Calculated work function and surface energy for films with (111) faces

This memo covers 10 films with (111) faces. For each one the table gives work function and surface energy, as calculated with r2SCAN in the unnamed plane-wave code.

\begin{tabular}{lrrrr}
\hline
crystal & crystal structure & film & work function (eV) & surface energy (J/m²) \\
\hline
TiH2(111) & fluorite & 7.7 Å & 4.1 & 1.3 \\
CoSi2(111) & fluorite & 18.4 Å & 5.2 & 1.7 \\
NbCd3(111) & Cu3Au type & 7.3 Å & 4.1 & 1.5 \\
Rb2SbCl6(111) & Fm-3m & 5.8 Å & 5.3 & 0.1 \\
Al(111) & fcc & 21.0 Å & 4.1 & 0.9 \\
Pd(111) & fcc & 11.4 Å & 5.2 & 1.5 \\
MnPt3(111) & Cu3Au type & 9.1 Å & 5.1 & 1.8 \\
VPt3(111) & Cu3Au type & 11.3 Å & 5.1 & 1.9 \\
InPt3(111) & Cu3Au type & 9.2 Å & 4.9 & 1.4 \\
V(111) & bcc & 7.7 Å & 3.7 & 2.9 \\
\hline
\end{tabular}

The highest surface energy in the table belongs to V(111), at 2.9 J/m², and the lowest to Rb2SbCl6(111), at 0.1 J/m². Knowing the work function of a crystal here tells you little about its surface energy.